# Calculated values of band gaps across crystals of space group Cm that contain sulfur

Below we give the band gaps for 6 crystals of space group Cm that contain sulfur, as calculated with LDA in PySCF 2.15.1. Before computing these values, we optimize the structures with PBEsol. We obtain the mean atomic mass from the chemical formula, not from the calculations.

| crystal | mean atomic mass (u) | band gap (eV) |
|---|---|---|
| Ag2HgSiTe3S | 107 | 0.3 |
| Ge5Te2Se2S | 81 | 0.0 |
| Ge2SeS | 64 | 0.2 |
| Li2HgSiTe3S | 82 | 0.7 |
| Ge2TeS | 76 | 0.4 |
| Cu2HgSiTe3S | 96 | 0.0 |

Across the table, the band gap gives no clear indication of the mean atomic mass. The band gaps here follow LDA, which usually gives smaller values than measurement.